### Table of longitudinal speed of sound, bulk modulus and density of states near the Fermi level for crystals of space group Pm-3m

This table collects the longitudinal speed of sound, bulk modulus and density of states near the Fermi level of 9 crystals of space group Pm-3m. The values come from PBEsol calculations carried out in VASP.

| crystal | longitudinal speed of sound (km/s) | bulk modulus (GPa) | DOS within 0.2 eV of the Fermi level (states/eV per atom) |
|---|---|---|---|
| Mg3GaN | 6.717 | 79 | 0.3 |
| ZnSn3S4 | 4.435 | 65 | 0.2 |
| Mg3GaAs | 4.472 | 39 | 0.6 |
| CdCo3O4 | 5.397 | 183 | 1.6 |
| Co4N | 6.917 | 252 | 1.3 |
| NbV3C4 | 9.758 | 320 | 0.5 |
| Ti4BN3 | 9.939 | 269 | 0.4 |
| Hf3SiN4 | 5.984 | 249 | 0.3 |
| GaIn3N4 | 6.328 | 185 | 0.2 |

The longitudinal speed of sound and the bulk modulus broadly increase together across the table. Compare Mg3GaN and Hf3SiN4. The longitudinal speed of sound is higher for Mg3GaN (6.717 km/s) than for Hf3SiN4 (5.984 km/s), while the bulk modulus is lower for Mg3GaN (79 GPa) than for Hf3SiN4 (249 GPa). The longitudinal speed of sound ranges from 4.435 km/s for ZnSn3S4 to 9.939 km/s for Ti4BN3.